Films that contain phosphorus: mean nearest-neighbour distance and surface energy

For 15 films that contain phosphorus, the table gives the mean nearest-neighbour distance and surface energy as calculated with PET-OMAD-S in UPET.

| crystal | crystal structure | film | mean nearest-neighbour distance (Å) | surface energy (J/m²) |
|---|---|---|---|---|
| Ga2InP3(100) | I-4m2 | 5.9 Å | 2.3838 | 0.841 |
| Nb2AsP(010) | Imm2 | 15.3 Å | 2.5204 | 2.550 |
| InP(110) | zinc blende | 12.5 Å | 2.5253 | 0.692 |
| Ga2SbP(11-20) | P3m1 | 8.3 Å | 2.4058 | 0.468 |
| Ga3SbAsP(11-20) | P3m1 | 6.1 Å | 2.4254 | 0.603 |
| CoWP(100) | Pnma | 8.7 Å | 2.2363 | 3.028 |
| Ga5As3P2(11-20) | R3m | 4.0 Å | 2.3504 | 0.609 |
| Li2GaPTe(110) | P4/mmm | 10.2 Å | 2.5315 | 0.326 |
| BaMg2P2(11-20) | P-3m1 | 13.2 Å | 2.6899 | 0.785 |
| AlGa2Sb2P(11-20) | P3m1 | 6.3 Å | 2.4935 | 0.568 |
| Al2PN(11-20) | P3m1 | 7.0 Å | 1.9663 | 0.501 |
| Al4SbP3(11-20) | R3m | 9.9 Å | 2.3815 | 0.783 |
| TaNbP2(010) | Imm2 | 10.0 Å | 2.4670 | 2.881 |
| GaAlP2(11-20) | P3m1 | 7.8 Å | 2.3228 | 0.861 |
| HgP4(010) | P2_1/c | 7.8 Å | 2.2661 | 0.659 |

CoWP(100) shows the highest surface energy in the table, at 3.028 J/m², while Li2GaPTe(110) has the lowest, at 0.326 J/m². Sorting by mean nearest-neighbour distance does not bring the surface energy values into any clear order. With 2.5204 Å and 2.5253 Å, Nb2AsP(010) and InP(110) hardly differ in mean nearest-neighbour distance. Their surface energies, 2.550 J/m² and 0.692 J/m², differ clearly.